## Maximum shift of a host atom, defect formation energy and outward shift of the neighbours, calculated for point defects in crystals that contain tungsten

Calculated values of maximum shift of a host atom, defect formation energy and outward shift of the neighbours are given for 13 point defects in crystals that contain tungsten. The calculations used PET-OMAD-S in UPET 0.3.1.

```
crystal,crystal structure,defect,max. shift of a host atom (Å),defect formation energy (eV),mean outward shift of neighbours (Å)
W5Ge3,P6_3/mcm,"W-on-Ge antisite, cell of 32 atoms",0.148,0.166,-0.006
Al5W,P6_322,"Al vacancy (site 2 of 3), cell of 35 atoms",0.108,1.593,-0.032
TaWSi4,C2/m,"W vacancy, cell of 35 atoms",0.067,3.717,-0.028
NbAl6W,P4/mmm,"Al vacancy (next to 8 Al and 4 W), cell of 31 atoms",0.088,1.047,-0.032
W3MoSi6Ge2,Pm,"Si vacancy (next to 4 Ge, 1 Mo, 1 Si and 4 W), cell of 23 atoms",0.196,1.864,-0.023
WMoSi2Ge2,P4mm,"Mo vacancy, cell of 23 atoms",0.076,3.395,-0.024
W3MoO12,P4mm,"W vacancy (site 2 of 3), cell of 31 atoms",0.241,19.201,0.093
Ti2Al12WMo,I4/mmm,"Ti vacancy, cell of 31 atoms",0.153,2.601,-0.016
NbW4,I4/mmm,"Nb vacancy, cell of 24 atoms",0.024,4.278,-0.023
Ir2RuWO8,Cmmm,"W-on-Ir antisite, cell of 24 atoms",0.106,-3.124,-0.033
W2Mo,CdI2 type,"Mo-on-W antisite, cell of 27 atoms",0.004,-0.009,-0.002
Ta4WMo5,P4/mmm,"Ta vacancy (site 2 of 2), cell of 39 atoms",0.041,4.798,-0.033
W3Si4Ge2,Fmm2,"Ge-on-W antisite (next to 2 Ge and 8 Si), cell of 27 atoms",0.081,4.082,0.062
```

The W vacancy in W3MoO12 has the highest defect formation energy (19.201 eV), while the W-on-Ir antisite in Ir2RuWO8 has the lowest defect formation energy (-3.124 eV). The data show no evident relation between the defect formation energy and the outward shift of the neighbours. Defect energies are for neutral defects, with atoms exchanged with the pure elements.